Here 8 films that contain strontium appear with their surface energy and ionisation energy, each computed with PBEsol using GPAW 26.7.0.

\begin{tabular}{lrrrr}
\hline
crystal & crystal structure & film & surface energy (J/m²) & ionisation energy (eV) \\
\hline
BaSrCl4(101) & P4/mmm & 4.1 Å & 0.211 & 7.018 \\
SrCdF4(11-20) & R-3m & 7.9 Å & 0.477 & 6.698 \\
SrZn2Sb2(10-11) & P-3m1 & 10.4 Å & 0.620 & 4.194 \\
SrZrBi2(11-20) & R-3m & 8.6 Å & 0.736 & 3.716 \\
SrAl2Si2(11-20) & P-3m1 & 12.5 Å & 0.869 & 3.551 \\
SrCu2O3(100) & Pmmn & 7.9 Å & 0.889 & 4.327 \\
Sr2MgB2O6(100) & C2/m & 3.9 Å & 1.073 & 4.161 \\
SrCa3O4(010) & C2/m & 8.6 Å & 1.492 & 3.413 \\
\hline
\end{tabular}

The ionisation energy peaks at 7.018 eV for BaSrCl4(101) and bottoms out at 3.413 eV for SrCa3O4(010). Crystals with a higher ionisation energy mostly have a lower surface energy.

SrCu2O3(100) and SrZrBi2(11-20) go against this tendency: SrCu2O3(100) has the higher ionisation energy (4.327 eV against 3.716 eV), yet its surface energy is higher (0.889 J/m² against 0.736 J/m²). Sr2MgB2O6(100) and SrAl2Si2(11-20) also break the tendency: Sr2MgB2O6(100) has the higher ionisation energy (4.161 eV against 3.551 eV), yet its surface energy is higher than that of SrAl2Si2(11-20) (1.073 J/m² against 0.869 J/m²).